Bulk modulus, elastic constant C33 and elastic constant C44 of crystals of space group R-3m that contain oxygen

For 9 crystals of space group R-3m that contain oxygen the calculated bulk modulus, elastic constant C33 and elastic constant C44 are given below. The calculations used PBEsol and were run in VASP 6.6.1.

```
crystal,bulk modulus (GPa),C33 (GPa),C44 (GPa)
Cs2O,6.4,5.13,1.04
Cs2CdS2O6,35.6,31.07,16.79
NaCu3O2,75.1,79.97,5.89
TlAgO2,102.5,260.92,7.10
Cu7AgO4,115.0,107.80,4.61
Cu3AuO2,126.4,136.08,5.00
MgGeO2,137.9,278.20,54.96
Li2TaCo3O8,149.0,247.97,53.06
Al3GaAg4O8,167.9,482.04,19.14
```

MgGeO2 has the highest elastic constant C44 here, at 54.96 GPa, and Cs2O the lowest, at 1.04 GPa. There is a tendency for elastic constant C44 and elastic constant C33 to go up together, with some exceptions. The tendency does not hold for Cs2CdS2O6 and Cu3AuO2. Although Cs2CdS2O6 has the higher elastic constant C44, 16.79 GPa compared with 5.00 GPa, its elastic constant C33 of 31.07 GPa is lower than the 136.08 GPa of Cu3AuO2. For the 3 entries that contain copper, the mean elastic constant C44 is 5.17 GPa. The remaining entries give 25.35 GPa. It should be kept in mind that calculations like these do not show which of the crystals can be made. Some have so far been described only on paper.